### Net spin moment per atom and density of states near the Fermi level computed for a set of sheets that contain sulfur

The net spin moment per atom and density of states near the Fermi level given here for 7 sheets that contain sulfur are results of LDA calculations run in CP2K.

\begin{tabular}{lrrr}
\hline
crystal & form & net moment per atom (μB) & DOS within 0.2 eV of the Fermi level (states/eV per atom) \\
\hline
MnS2 & single layer & 0.910 & 0.378 \\
VSbS4 & single layer & 0.000 & 0.350 \\
MnSiS3 & single layer & 0.480 & 0.418 \\
V2Se3S & single layer & 0.129 & 0.696 \\
Cr3S4 & single layer & 1.310 & 0.519 \\
VS2 & turned 180°, S over V & 0.083 & 0.854 \\
V3Se4S2 & single layer & 0.155 & 0.599 \\
\hline
\end{tabular}

In this set, the net spin moment per atom does not follow the density of states near the Fermi level in any clear way. The values of net spin moment per atom span from 1.310 μB for Cr3S4 down to 0.000 μB for VSbS4. The mean net spin moment per atom is 0.092 μB for the 4 crystals that contain vanadium and 0.900 μB for the others.